The effective hole mass and band gap of 6 crystals of four elements are given below. These values come from calculations with PBE+D3(BJ) in GPAW 26.7.0. All crystal structures had been optimized with r2SCAN before the calculations. Note on the mass column: it comes from the formula alone, not from the calculations.

| crystal | structure | hole mass (mₑ) | mean atomic mass (u) | band gap (eV) |
|---|---|---|---|---|
| Cd4TeSe2S | Cm | 0.17 | 95.91 | 0.337 |
| ZnCd6HgSe8 | P1 | 0.14 | 98.26 | 0.439 |
| Mg3Zn3Cd2Te8 | Cmm2 | 0.27 | 94.67 | 1.418 |
| Mg3Zn3Cd2Se8 | Cmm2 | 0.33 | 70.35 | 1.483 |
| AlGaAsP | Pmm2 | 0.22 | 50.65 | 1.498 |
| Mg3Zn3Cd2S8 | Cmm2 | 0.50 | 46.90 | 2.178 |

A tendency appears when we sort by the mean atomic mass. As the mean atomic mass becomes higher, the effective hole mass mostly becomes smaller. Mg3Zn3Cd2Te8 and AlGaAsP run against this tendency. Although Mg3Zn3Cd2Te8 has the higher mean atomic mass (94.67 u, compared with 50.65 u for AlGaAsP), its effective hole mass of 0.27 mₑ is larger than the 0.22 mₑ of AlGaAsP. Look at Mg3Zn3Cd2S8 0.50 mₑ, Mg3Zn3Cd2Se8 0.33 mₑ, Mg3Zn3Cd2Te8 0.27 mₑ. The crystals differ only in one element, which descends its group. The effective hole mass decreases throughout. Consider only the 3 crystals that contain magnesium. Their mean effective hole mass comes to 0.37 mₑ. The remaining crystals give a mean of 0.18 mₑ.

Measured band gaps are usually larger than those calculated with PBE+D3(BJ).